The formation energy, effective hole mass and effective electron mass of crystals of four elements

In the table that follows, 10 crystals of four elements are listed together with their formation energy, effective hole mass and effective electron mass, as calculated with PBEsol in VASP. Unlike the other quantities, the mean atomic mass follows from the formula and is not a calculated result.

| crystal | mean atomic mass (u) | formation energy (eV/atom) | hole mass (mₑ) | electron mass (mₑ) |
|---|---|---|---|---|
| MgHg2PbS4 (P3m1) | 95.1 | -0.493 | 0.2 | 0.1 |
| Na2Be2SbAs (P-6m2) | 43.4 | -0.227 | 0.3 | 0.5 |
| MgZnAsI (P3m1) | 72.9 | -0.413 | 0.4 | 0.2 |
| YSc2InN4 (R3m) | 43.7 | -1.440 | 0.4 | 0.4 |
| Mg4TeSeS2 (R3m) | 46.0 | -1.175 | 0.5 | 0.2 |
| CsYHgS3 (Cmcm) | 86.4 | -1.344 | 0.6 | 0.3 |
| CsRbBa2I6 (Pmn2_1) | 125.4 | -1.889 | 1.0 | 1.0 |
| BaSrTi2O6 (Fm-3m) | 41.7 | -3.243 | 1.1 | 0.6 |
| Sc2AlB3N6 (P31m) | 19.4 | -0.889 | 1.2 | 1.2 |
| CaAgPO4 (Cmcm) | 34.7 | -2.261 | 1.5 | 0.4 |

Of all entries, the formation energy of Na2Be2SbAs is the highest, with -0.227 eV/atom. The formation energy of BaSrTi2O6 is the lowest, with -3.243 eV/atom. The formation energy and the effective hole mass are broadly related in the opposite sense, a higher formation energy usually going with a smaller effective hole mass.

An exception is provided by Sc2AlB3N6 and YSc2InN4. The formation energy is higher for Sc2AlB3N6, at -0.889 eV/atom compared with -1.440 eV/atom, yet the effective hole mass of Sc2AlB3N6 is larger, at 1.2 mₑ compared with 0.4 mₑ. Of the crystals listed, 3 contain magnesium. Their mean formation energy is -0.694 eV/atom, against -1.613 eV/atom for the others.